**Point defects in crystals that contain tellurium: maximum gap near the Fermi level and change in volume per atom**

Here are calculated values for 16 point defects in crystals that contain tellurium, covering maximum gap near the Fermi level and change in volume per atom, obtained with PBE+D3(BJ) using GPAW.

| crystal | crystal structure | defect | max. gap near the Fermi level (eV) | change in volume (%) |
|---|---|---|---|---|
| Ga4TeSe2S | R3m | Bi-doped, cell of 32 atoms | 0.224 | 2.277 |
| Ga2BiSbTe6 | P1 | As-doped, cell of 30 atoms | 0.241 | -2.692 |
| WMoTe2S2 | P3m1 | 12.5% Sb | 0.290 | 1.834 |
| MoTeSe | P-6m2 | P-doped, cell of 24 atoms | 0.290 | -1.756 |
| Mo2TeSe3 | P3m1 | 16.7% Cl | 0.301 | -0.551 |
| W2TeSe3 | P3m1 | Bi-doped, cell of 24 atoms | 0.319 | 5.082 |
| Mo2TeS3 | Cm | P-doped, cell of 24 atoms | 0.339 | -3.059 |
| WMoTeSe3 | P3m1 | Ta-doped, cell of 24 atoms | 0.434 | 0.451 |
| Ga2TeSe | R3m | 7.69% Cl, −1% biaxial strain in the (0001) plane | 0.437 | -0.302 |
| Mo2TeSeS2 | P3m1 | Nb-doped, −3% biaxial strain in the (0001) plane, cell of 24 atoms | 0.447 | 0.261 |
| Bi2TeSe2 | R-3m | 25% As | 0.462 | -2.922 |
| Mo4TeS7 | Pm | 12.5% Re | 0.465 | -1.003 |
| Ga3Te2Se | Cm | 8.33% As | 0.620 | -1.617 |
| GaInTeSe | R3m | 14.3% I, −1.5% biaxial strain in the (0001) plane | 0.637 | 0.179 |
| YBiTe3 | R3m | 8.33% I, +0.8% biaxial strain in the (0001) plane | 0.725 | 0.684 |
| WTeSe | P-6m2 | Mo-doped, cell of 24 atoms | 0.739 | -0.054 |

Looking at the maximum gap near the Fermi level, the extremes are Mo-doped WTeSe at 0.739 eV and Bi-doped Ga4TeSe2S at 0.224 eV. The maximum gap near the Fermi level does not follow the change in volume per atom in any clear way in this set.